The maximum gap near the Fermi level and maximum atomic spin moment reported here for 9 point defects in crystals that contain iodine are calculated values. I obtained them with HSEsol, as implemented in VASP, and list them in the table. All calculations start from structures that I relaxed previously with PBE.

```
crystal  crystal structure                                                                defect  max. gap near the Fermi level (eV)  max. spin moment of an atom (μB)
CsI3                  Pnma                                                              8.33% Te                               1.091                               0.2
GeI2                     –                                    I vacancy, sheet, cell of 35 atoms                               1.566                               0.1
Mg2AsI                 R3m                                          As vacancy, cell of 27 atoms                               1.871                               0.0
SrI2                  Pnma                                            Te-doped, cell of 24 atoms                               2.610                               0.5
Na3ICl2              P-3m1  Se-doped, +2.4% biaxial strain in the (0001) plane, cell of 24 atoms                               2.955                               0.5
BaI2                 P-62m                             I vacancy (4-fold site), cell of 26 atoms                               3.110                               0.0
CsI              CsCl type                                           I vacancy, cell of 31 atoms                               3.645                               0.0
LiI              NiAs type                                            Te-doped, cell of 48 atoms                               3.768                               0.4
LiIO3                 P6_3                                      F interstitial, cell of 31 atoms                               3.989                               0.1
```

The maximum gap near the Fermi level ranges from 1.091 eV for CsI3 with 8.33% Te to 3.989 eV for the F interstitial in LiIO3. I see no systematic connection between the maximum gap near the Fermi level and the maximum atomic spin moment in these data.